## Calculated values of surface energy, mean nearest-neighbour distance and band gap for films that contain indium

Calculations with LDA in CP2K 2026.2 supply the surface energy, mean nearest-neighbour distance and band gap of 16 films that contain indium, and the table collects the results.

\begin{tabular}{lrrrrr}
\hline
crystal & crystal structure & film & surface energy (J/m²) & mean nearest-neighbour distance (Å) & band gap (eV) \\
\hline
Sc2InN3(010) & Immm & 6.8 Å & 1.27 & 2.20 & 1.078 \\
In2AsP(11-20) & P3m1 & 6.3 Å & 0.67 & 2.54 & 1.029 \\
GaIn2P3(010) & Imm2 & 18.2 Å & 0.84 & 2.41 & 0.946 \\
GaInSbP(11-20) & P3m1 & 8.4 Å & 0.33 & 2.47 & 0.928 \\
InAgSe2(11-20) & P3m1 & 6.4 Å & 0.33 & 2.54 & 0.688 \\
InAs(110) & zinc blende & 10.8 Å & 0.64 & 2.61 & 0.604 \\
In2SbAs(110) & I-42d & 11.2 Å & 0.58 & 2.66 & 0.602 \\
GaIn2N3(100) & Cmc2\_1 & 15.6 Å & 1.73 & 2.00 & 0.519 \\
GaInSb2(11-20) & P3m1 & 6.7 Å & 0.50 & 2.66 & 0.447 \\
AlIn2SbP2(010) & Imm2 & 10.7 Å & 0.76 & 2.50 & 0.341 \\
InN(001) & rock salt & 4.7 Å & 1.02 & 2.28 & 0.000 \\
ScInN2(001) & I4\_1/amd & 4.5 Å & 1.21 & 2.17 & 0.000 \\
In2Ni3Bi2(001) & C2/m & 5.1 Å & 0.92 & 2.50 & 0.000 \\
Al2In(11-20) & CdI2 type & 6.0 Å & 0.67 & 2.81 & 0.000 \\
MgIn(110) & P4/mmm & 6.9 Å & 0.70 & 3.13 & 0.000 \\
GaInSbN(11-20) & R3m & 5.8 Å & 0.59 & 2.12 & 0.000 \\
\hline
\end{tabular}

A mean band gap of 0.811 eV is found for the 4 crystals that contain phosphorus, against 0.328 eV for all the rest. For this set of crystals, the band gap and the surface energy vary largely independently of one another.